The table lists the formation energy, Young's modulus and bulk modulus of 15 crystals that contain aluminium, as calculated with PET-OMat-S in UPET 0.3.1. Not all of the crystals considered here are necessarily accessible, since calculations of this kind do not decide that, and some exist only on paper.

```
crystal,structure,formation energy (eV/atom),Young's modulus (GPa),bulk modulus (GPa)
Al4RhIr3,Im-3m,-0.989,261,218
Al8Ni5Cu2Rh,Cmmm,-0.593,171,151
Al4As3P,P6_3mc,-0.513,105,69
ZrAl3,I4/mmm,-0.475,182,100
Sr4AlGa3Si4H4,P3m1,-0.422,100,51
Al2NiAg,Heusler,-0.262,97,128
BaEuAl8,Cmmm,-0.261,70,54
AlGaAuP3,P3m1,-0.242,76,79
Al2GaInSb2As2,Fmm2,-0.227,73,51
La3AlC,Pm-3m,-0.226,86,53
Al10WMo,P321,-0.193,245,143
AlIn4SbAs5P,Cm,-0.145,41,45
Al5In3Sb8,Cm,-0.123,60,44
Al7Cd,P4/mmm,0.072,51,70
Mg3AlSi8,R-3m,0.085,92,62
```

In most cases, the crystals with a higher Young's modulus are those with a lower formation energy. An exception is found in Al10WMo and Al2NiAg: although the Young's modulus of Al10WMo is higher (245 GPa against 97 GPa), its formation energy is higher than that of Al2NiAg (-0.193 eV/atom against -0.262 eV/atom). A further exception is Mg3AlSi8. Its Young's modulus of 92 GPa is higher than the 70 GPa of BaEuAl8, yet its formation energy, 0.085 eV/atom, is higher than that of BaEuAl8 (-0.261 eV/atom). Among these crystals, the formation energy of Mg3AlSi8 is the highest, at 0.085 eV/atom. That of Al4RhIr3 is the lowest, at -0.989 eV/atom.